Calculated volume per atom, density, lattice parameter c and band gap are tabulated for 6 crystals of space group C222 that contain tin. Calculations were done with PBEsol in CP2K 2026.2.

| crystal | volume per atom (Å³) | density (g/cm³) | c (Å) | band gap (eV) |
|---|---|---|---|---|
| SiGeSn2 | 22.96 | 6.11 | 7.7440 | 0.000 |
| ZrHfSn2S8 | 26.03 | 4.06 | 7.0595 | 0.715 |
| AuPdSn8 | 25.62 | 8.12 | 6.5964 | 0.000 |
| Ti2SnO6 | 21.04 | 2.72 | 6.4112 | 3.433 |
| Si2SnO6 | 16.35 | 3.06 | 5.8838 | 3.286 |
| Hf3SnO8 | 13.91 | 7.78 | 5.6116 | 3.794 |

- At 7.7440 Å, the lattice parameter c of SiGeSn2 is the largest in the table. The smallest is that of Hf3SnO8, at 5.6116 Å.
- A larger lattice parameter c mostly goes with a smaller band gap here.
- Against this trend, the band gap of ZrHfSn2S8 (0.715 eV) is larger than that of AuPdSn8 (0.000 eV), even though the lattice parameter c of ZrHfSn2S8 (7.0595 Å) is larger than that of AuPdSn8 (6.5964 Å).
- The mean lattice parameter c is 5.9689 Å for the 3 crystals that contain oxygen and 7.1333 Å for all others.